**Point defects in crystals that contain platinum and their calculated change in volume per atom, density of states near the Fermi level and distance to the site's neighbours**

Using VASP 6.6.1 with revTPSS, we computed the change in volume per atom, density of states near the Fermi level and distance to the site's neighbours of 9 point defects in crystals that contain platinum, and the table reports the results.

| crystal | crystal structure | defect | change in volume (%) | DOS within 0.4 eV of the Fermi level (states/eV per atom) | mean distance to neighbours (Å) |
|---|---|---|---|---|---|
| SrPt2 | cubic Laves | La-doped, cell of 24 atoms | -0.1 | 0.585 | 3.250 |
| PtSi | Pnma | 25% Sb | 9.4 | 0.301 | 2.799 |
| In2Pt | antifluorite | 25% Mg | -1.4 | 0.394 | 2.747 |
| PdPt3Si2 | C222 | Au-doped, cell of 24 atoms | 1.0 | 0.294 | 2.721 |
| PtRu2 | R32 | 25% Ni | -2.5 | 1.113 | 2.658 |
| Ni3PtSi4 | R3 | 25% Al | 0.6 | 0.279 | 2.633 |
| Ni7Pt | Fm-3m | 14.3% Au | 7.0 | 1.347 | 2.558 |
| Hf2PtIrSi2 | Pmc2_1 | Au-doped, cell of 24 atoms | 0.6 | 0.419 | 2.536 |
| Al6Cu2Pt | P-3m1 | 16.7% Si | -2.1 | 0.283 | 2.469 |

Among these crystals, Ni7Pt with 14.3% Au has the highest density of states near the Fermi level, 1.347 states/eV per atom, and Ni3PtSi4 with 25% Al the lowest, 0.279 states/eV per atom. The density of states near the Fermi level does not follow the distance to the site's neighbours in any evident way here. Taking only the 4 crystals that contain silicon, the mean density of states near the Fermi level comes to 0.323 states/eV per atom. Over all other entries it is 0.744 states/eV per atom.